# Young's modulus and elastic constant C12 for a set of crystals that contain tungsten

For 10 crystals that contain tungsten, the table shows the Young's modulus and elastic constant C12. These were obtained from PET-MAD-S 1.6 calculations in UPET.

| crystal | Young's modulus (GPa) | C12 (GPa) |
|---|---|---|
| WMoB4 (R3m) | 455.6 | 117.7 |
| VWCN (P3m1) | 320.3 | 160.3 |
| W4BO (I-4m2) | 269.4 | 125.8 |
| Ti3W3Sb2 (R32) | 233.4 | 117.2 |
| WS2 (Fd-3m) | 94.4 | 69.3 |
| WMo2S9 (P-3m1) | 86.7 | 72.6 |
| BaW2PbO8 (I-4) | 44.4 | 72.3 |
| CaWSe4 (I4_1/a) | 37.4 | 28.9 |
| BaWS4 (I4_1/a) | 26.7 | 26.5 |
| Cs2WCl6 (Fm-3m) | 19.2 | 9.3 |

- The elastic constant C12 ranges from 9.3 GPa for Cs2WCl6 to 160.3 GPa for VWCN.
- Most crystals with a higher elastic constant C12 also have a higher Young's modulus. The rule is not strict.
- VWCN and WMoB4 go against this tendency. The elastic constant C12 of VWCN is higher, 160.3 GPa against 117.7 GPa. Yet its Young's modulus is lower, 320.3 GPa against 455.6 GPa.
- Compare WMoB4 with Ti3W3Sb2. Their values of elastic constant C12 are close, at 117.7 GPa and 117.2 GPa. Their values of Young's modulus are not: 455.6 GPa and 233.4 GPa.